## Crystals that contain barium: minimum direct gap and formation energy from calculation

This table reports the minimum direct gap and formation energy of 11 crystals that contain barium, calculated with PBE using CP2K 2026.2.

| crystal | structure | minimum direct gap (eV) | formation energy (eV/atom) |
|---|---|---|---|
| BaHf2PbO6 | I-42m | 3.4 | −3.014 |
| BaSrZrHfO6 | F-43m | 3.4 | −3.352 |
| BaCaH4 | Pmn2_1 | 3.3 | −0.505 |
| Ba2ZrTiO6 | Amm2 | 3.2 | −3.201 |
| BaCa3O4 | C2/m | 3.1 | −2.747 |
| Ba2YNbO6 | Fm-3m | 2.9 | −3.106 |
| BaTi2PbO6 | Amm2 | 2.8 | −2.708 |
| BaCaTi2O6 | Imm2 | 2.4 | −3.089 |
| Ba3HfTi2O9 | P4mm | 2.1 | −3.196 |
| Ba2SrTi3O9 | P4/mmm | 1.9 | −3.109 |
| Ba3Sc2S6 | I4/mmm | 1.2 | −2.102 |

Among these crystals, BaCaH4 has the highest formation energy, −0.505 eV/atom, and BaSrZrHfO6 the lowest formation energy, −3.352 eV/atom. For these entries, knowing the minimum direct gap does not allow the formation energy to be judged in any clear way. A mean formation energy of −2.114 eV/atom is found for the 3 entries that contain calcium, while the remaining entries give −2.974 eV/atom.